For this part of the work we calculated the densities of states near the Fermi level of 12 crystals of two elements, using LDA (VWN) as implemented in FLEUR, and the results are collected in the table below. Before these calculations, the crystal structures had been relaxed with PBE. The mean atomic mass in the table is not a result of the calculations but follows directly from the formula.

\begin{tabular}{lrrr}
\hline
crystal & structure & DOS within 0.2 eV of the Fermi level (states/eV per atom) & mean atomic mass (u) \\
\hline
NiSi & Pmmn & 0.288 & 43 \\
Cu2As & P4/nmm & 0.360 & 67 \\
SiGe & NiAs type & 0.375 & 50 \\
Al4In & R-3m & 0.440 & 45 \\
GeSn & I-4m2 & 0.462 & 96 \\
MoN & NiAs type & 0.485 & 55 \\
W2Mo & P-3m1 & 0.524 & 155 \\
LaBi3 & Cu3Au type & 0.592 & 191 \\
WSi2 & fluorite & 0.758 & 80 \\
Ta4C & Pm-3m & 0.846 & 147 \\
TiMo & Cmmm & 1.209 & 72 \\
TiW & Cmmm & 1.416 & 116 \\
\hline
\end{tabular}

In most cases, the crystals whose mean atomic mass is higher are also those whose density of states near the Fermi level is higher. Against this trend, W2Mo combines a higher mean atomic mass than TiMo (155 u versus 72 u) with a density of states near the Fermi level that is lower (0.524 states/eV per atom versus 1.209 states/eV per atom). If we group together the 3 crystals that contain tungsten, their mean density of states near the Fermi level comes to 0.899 states/eV per atom, while the other crystals average 0.562 states/eV per atom.